# Crystals that contain tantalum: calculated density and mean nearest-neighbour distance

For 16 crystals that contain tantalum I calculated the density and mean nearest-neighbour distance with rev-vdW-DF2, running the calculations in Quantum ESPRESSO. The results are in the table that follows. The column for mean atomic mass needs no calculation. It follows from the formula of each crystal.

```
crystal	structure	mean atomic mass (u)	density (g/cm³)	mean nearest-neighbour distance (Å)
Hf3TaTe6Se2	P3m1	137	8.1	2.8062
TaNbMo2	P4/mmm	116	11.7	2.7815
TaNbW2Te8	P-6m2	139	8.7	2.7753
TaMo3Te8	P-6m2	124	7.9	2.7558
TaWMo2Te8	P3m1	131	8.4	2.7498
Ta3Sb	Pm-3n	166	15.1	2.7123
Ta3WTe2Se6	P3m1	121	8.8	2.6233
TaNbW2Se8	P-6m2	106	8.2	2.5736
TaMoSe2S2	P-6m2	83	6.9	2.5078
TaReSe2S2	P-6m2	98	8.2	2.4954
Ta2NbReS8	P3m1	75	6.5	2.4548
TaWMo2S8	P3m1	68	6.1	2.4291
TaSiSnC	P3m1	85	8.5	2.2710
Ta3Ge2Pb3C4	P3m1	113	9.8	2.2502
TaSn2BiO6	Pmm2	72	7.2	2.0659
TaPbC2	P3m1	103	10.2	2.0542
```

The mean nearest-neighbour distance ranges from 2.0542 Å for TaPbC2 to 2.8062 Å for Hf3TaTe6Se2. Crystals with a larger mean nearest-neighbour distance mostly have a higher mean atomic mass as well. The tendency does not hold for TaMoSe2S2 and Ta3Ge2Pb3C4. The mean nearest-neighbour distance of TaMoSe2S2 is 2.5078 Å and that of Ta3Ge2Pb3C4 is 2.2502 Å, but the mean atomic mass of TaMoSe2S2, 83 u, is lower than the 113 u of Ta3Ge2Pb3C4.